Electron affinity, minimum direct gap and ionisation energy for a set of films that contain zinc

The table lists the electron affinity, minimum direct gap and ionisation energy of 10 films that contain zinc, calculated with HSEsol in VASP. Structural relaxation was carried out earlier with a separate method, PBE.

```
crystal         crystal structure    film  electron affinity (eV)  minimum direct gap (eV)  ionisation energy (eV)
MgZnO2(11-20)                 R3m   6.5 Å                    3.27                     3.66                    6.84
MgZnSeS(11-20)               P3m1   8.1 Å                    3.28                     3.54                    6.82
Zn2SeS(10-10)              P6_3mc   3.4 Å                    3.18                     3.30                    6.49
ZnCdTe2(11-20)               P3m1   4.5 Å                    3.04                     3.17                    6.21
Zn3Se2S(10-10)             P6_3mc   6.9 Å                    3.56                     2.86                    6.42
ZnS(10-10)                 P6_3mc  16.7 Å                    3.69                     2.86                    6.54
ZnTe(110)             zinc blende  10.9 Å                    3.40                     2.40                    5.80
HgZnTe2(11-20)               P3m1   6.8 Å                    3.80                     2.10                    5.90
ZnSnAs2(11-20)               P3m1   4.2 Å                    3.92                     2.05                    5.84
ZnHg2Te3(010)                Imm2   6.9 Å                    4.00                     1.60                    5.60
```

On the whole, the ionisation energy and the minimum direct gap rise together, with a higher ionisation energy mostly matching a larger minimum direct gap. ZnS(10-10) and ZnCdTe2(11-20) run against this tendency. ZnS(10-10) has the higher ionisation energy of the two (6.54 eV against 6.21 eV), yet its minimum direct gap is smaller (2.86 eV against 3.17 eV). The ionisation energy is highest for MgZnO2(11-20) and lowest for ZnHg2Te3(010).